### Calculated surface energy and mean nearest-neighbour distance of films that contain oxygen

The following table collects surface energy and mean nearest-neighbour distance for 9 films that contain oxygen. These are calculated values, obtained with PET-OMat-S using UPET.

| crystal | crystal structure | film | surface energy (J/m²) | mean nearest-neighbour distance (Å) |
|---|---|---|---|---|
| TiRuO4(100) | Cmmm | 6.4 Å | 0.78 | 1.893 |
| LuTaO4(001) | P2/c | 10.5 Å | 1.28 | 1.951 |
| HfTiO4(010) | P2_12_12 | 5.1 Å | 0.99 | 1.868 |
| MgCd2O3(10-10) | P-3m1 | 11.2 Å | 1.62 | 2.162 |
| Li4WO4(101) | I4/m | 11.7 Å | 0.40 | 1.910 |
| ZnCdO2(11-20) | R3m | 10.1 Å | 0.61 | 2.009 |
| SnSiO4(100) | P-42_1m | 8.9 Å | 0.75 | 1.766 |
| Zr3VO8(001) | Immm | 6.8 Å | 0.51 | 1.966 |
| CeBiS2O(100) | P4/nmm | 4.0 Å | 0.30 | 2.434 |

The mean nearest-neighbour distance ranges from 1.766 Å for SnSiO4(100) to 2.434 Å for CeBiS2O(100). The mean nearest-neighbour distance and the surface energy seem to vary independently of each other in this table. The mean nearest-neighbour distance is almost the same for LuTaO4(001) and Zr3VO8(001), at 1.951 Å and 1.966 Å. Their surface energies, 1.28 J/m² and 0.51 J/m², differ clearly.